This table holds c-axis product of resistivity and mean free path, density, density of states near the Fermi level and volume per atom of 11 crystals of three elements, each computed with r2SCAN using the unnamed plane-wave code.

| crystal | structure | c-axis product of resistivity and mean free path (×10⁻¹⁶ Ω m²) | density (g/cm³) | DOS within 0.2 eV of the Fermi level (states/eV per atom) | volume per atom (Å³) |
|---|---|---|---|---|---|
| LaAlGe | P-6m2 | 55.2 | 5.578 | 0.23 | 23.7 |
| NaAlSi | P4/nmm | 720.9 | 2.095 | 0.10 | 20.6 |
| BaRh2P2 | I4/mmm | 18.0 | 6.787 | 0.65 | 19.8 |
| LaCo2Ge2 | I4/mmm | 9.3 | 7.854 | 0.70 | 17.0 |
| YOs2Si2 | I4/mmm | 9.3 | 10.462 | 0.54 | 16.7 |
| TiWSi | P3m1 | 45.9 | 9.006 | 0.47 | 16.0 |
| WMoGe4 | P4/mmm | 35.9 | 10.492 | 0.19 | 15.0 |
| Al3NiRu2 | P4/mmm | 17.2 | 7.378 | 0.53 | 12.8 |
| NbSiC2 | R3m | 13.2 | 4.894 | 0.44 | 12.3 |
| Al3Ni2Ru | P-3m1 | 10.2 | 6.739 | 0.50 | 12.3 |
| VRuN2 | P-6m2 | 6.5 | 8.147 | 0.72 | 9.2 |

Crystals with a higher density of states near the Fermi level mostly have a smaller c-axis product of resistivity and mean free path. BaRh2P2 and Al3Ni2Ru run against this: BaRh2P2 has the higher density of states near the Fermi level (0.65 states/eV per atom against 0.50 states/eV per atom), yet its c-axis product of resistivity and mean free path is larger, 18.0 ×10⁻¹⁶ Ω m² against 10.2 ×10⁻¹⁶ Ω m². The c-axis product of resistivity and mean free path ranges from 6.5 ×10⁻¹⁶ Ω m² for VRuN2 to 720.9 ×10⁻¹⁶ Ω m² for NaAlSi.